The table below lists the mean nearest-neighbour distance and surface energy of 11 films with (101) faces, all calculated at the PET-OMat-S level with UPET 0.3.1.

```
crystal	crystal structure	film	mean nearest-neighbour distance (Å)	surface energy (J/m²)
Ni4Mo(101)	I4/m	11.9 Å	2.470	2.75
Co2B(101)	I4/mcm	8.1 Å	2.053	2.67
Ta2Si(101)	I4/mcm	7.8 Å	2.581	2.52
Zr2Ni(101)	I4/mcm	10.2 Å	2.635	1.63
AlNi(101)	CsCl type	12.2 Å	2.469	1.57
Sc3AlCu2(101)	P4/mmm	6.1 Å	2.704	1.40
BaIr2B2(101)	I4/mmm	11.1 Å	2.263	1.28
Sc2Sb(101)	P4/nmm	7.3 Å	2.908	1.25
Al2Cu(101)	I4/mcm	7.5 Å	2.506	1.06
La2InCu2(101)	P4/mbm	7.1 Å	2.784	0.90
Sm2TeO2(101)	I4/mmm	7.5 Å	2.424	0.82
```

At 2.908 Å, the mean nearest-neighbour distance of Sc2Sb(101) is the largest in the table, whereas that of Co2B(101), at 2.053 Å, is the smallest. The mean nearest-neighbour distance does not appear to follow the surface energy in any consistent way here.